Below are the maximum zone-centre phonon frequency without LO shift and elastic constant C44 of 9 crystals that contain sulfur. None of these values is measured: each was calculated with PET-OMAD-S, using UPET.

<table>
<tr><th>crystal</th><th>structure</th><th>max. phonon at Γ, no LO shift (cm⁻¹)</th><th>C44 (GPa)</th></tr>
<tr><td>Re3P2S3</td><td>P-62m</td><td>411.7</td><td>63.5</td></tr>
<tr><td>Ni3S2</td><td>R32</td><td>361.6</td><td>59.2</td></tr>
<tr><td>MgCd3Te2S2</td><td>R3m</td><td>355.6</td><td>12.3</td></tr>
<tr><td>Mg4Te2SeS</td><td>R3m</td><td>348.1</td><td>11.2</td></tr>
<tr><td>MgHg2SeS2</td><td>P3m1</td><td>343.5</td><td>11.5</td></tr>
<tr><td>Hf4SeS7</td><td>R3m</td><td>321.6</td><td>26.4</td></tr>
<tr><td>Sn3TeSe3S2</td><td>R3</td><td>284.9</td><td>8.0</td></tr>
<tr><td>Zr2Ge2SeS</td><td>P4mm</td><td>263.7</td><td>65.0</td></tr>
<tr><td>Sn4TeS3</td><td>R-3m</td><td>217.3</td><td>44.6</td></tr>
</table>

The maximum zone-centre phonon frequency without LO shift and the elastic constant C44 do not appear to be related in any clear way for these crystals. Ni3S2 and MgCd3Te2S2 have nearly the same maximum zone-centre phonon frequency without LO shift (361.6 cm⁻¹ and 355.6 cm⁻¹), but clearly different values of elastic constant C44: 59.2 GPa and 12.3 GPa. The highest maximum zone-centre phonon frequency without LO shift here is that of Re3P2S3, 411.7 cm⁻¹, and the lowest is found for Sn4TeS3, 217.3 cm⁻¹.

Whether all of these crystals can be made is not something this type of calculation can answer, and some exist only on paper.